### Mean nearest-neighbour distance and surface energy across films that contain mercury

We now look at 11 films that contain mercury. Their mean nearest-neighbour distance and surface energy, as given below, come from MACE-MPA-0+D3(BJ) calculations carried out in MACE.

| crystal | crystal structure | film | mean nearest-neighbour distance (Å) | surface energy (J/m²) |
|---|---|---|---|---|
| HgTe(100) | zinc blende | 4.6 Å | 2.79 | 0.24 |
| CdHgTeSe(11-20) | R3m | 9.1 Å | 2.69 | 0.30 |
| ZnHg2SeS2(11-20) | P3m1 | 8.3 Å | 2.45 | 0.31 |
| HgS(110) | zinc blende | 16.6 Å | 2.52 | 0.34 |
| ZnHgSeS(11-20) | P3m1 | 4.1 Å | 2.38 | 0.36 |
| MgHgTeSe(11-20) | R3m | 6.7 Å | 2.64 | 0.37 |
| CdHgSeS(11-20) | P3m1 | 6.5 Å | 2.56 | 0.38 |
| ZnHgS2(11-20) | R3m | 5.9 Å | 2.36 | 0.48 |
| BaHgO2(11-20) | R-3m | 8.4 Å | 2.14 | 0.54 |
| K2HgO2(100) | I4/mmm | 7.8 Å | 2.21 | 0.55 |
| MgHgO2(11-20) | P3m1 | 8.4 Å | 2.03 | 0.72 |

HgTe(100) has the largest mean nearest-neighbour distance of the table, 2.79 Å. At the other end is MgHgO2(11-20), with 2.03 Å. Crystals with a higher surface energy mostly have a smaller mean nearest-neighbour distance, although this is a tendency rather than a strict rule. Compare MgHgTeSe(11-20) with ZnHg2SeS2(11-20). Although the surface energy of MgHgTeSe(11-20) (0.37 J/m²) is higher than that of ZnHg2SeS2(11-20) (0.31 J/m²), the mean nearest-neighbour distance of MgHgTeSe(11-20) (2.64 Å) is larger than that of ZnHg2SeS2(11-20) (2.45 Å). Likewise, CdHgSeS(11-20) and ZnHgSeS(11-20) do not follow the tendency. With 0.38 J/m², the surface energy of CdHgSeS(11-20) is higher than the 0.36 J/m² of ZnHgSeS(11-20), but its mean nearest-neighbour distance of 2.56 Å is larger than the 2.38 Å found for ZnHgSeS(11-20).